Calculated density, volume per atom and formation energy for crystals that contain germanium

This table holds calculated density, volume per atom and formation energy for 11 crystals that contain germanium. The calculations used PBEsol and were run in CP2K. Mean atomic masses are taken from the formulas and are not calculated results.

```
crystal    structure  density (g/cm³)  volume per atom (Å³)  formation energy (eV/atom)  mean atomic mass (u)
Si4GeC3        P-43m              3.6                12.764                       0.251                  27.6
Si3Ge5            Cm              4.2                22.252                       0.028                  55.9
GeTe       NiAs type              6.1                27.398                      −0.072                 100.1
ZnGeAs2        I-42d              5.2                23.043                      −0.109                  72.0
ScCo6Ge6      P6/mmm              8.3                12.905                      −0.348                  64.2
WMoSi3Ge        P4mm              8.7                13.887                      −0.352                  72.8
IrGeP         Pmn2_1             10.3                15.972                      −0.508                  98.6
Zr4Pt7Ge6      Im-3m             12.5                16.887                      −0.742                 127.4
Hf2GeN4       P2_1/m              7.9                14.531                      −1.205                  69.4
ZnGeO3           R-3              6.1                10.156                      −1.590                  37.2
SiGeO4          Pmmm              5.1                 8.855                      −2.140                  27.5
```

Of the crystals in the table, GeTe has the largest volume per atom, at 27.398 Å³, and SiGeO4 has the smallest volume per atom, at 8.855 Å³. Where the volume per atom is larger, the mean atomic mass is mostly higher too. Si3Ge5 does not follow this: its volume per atom is larger than that of WMoSi3Ge (22.252 Å³ against 13.887 Å³), yet its mean atomic mass is lower (55.9 u against 72.8 u).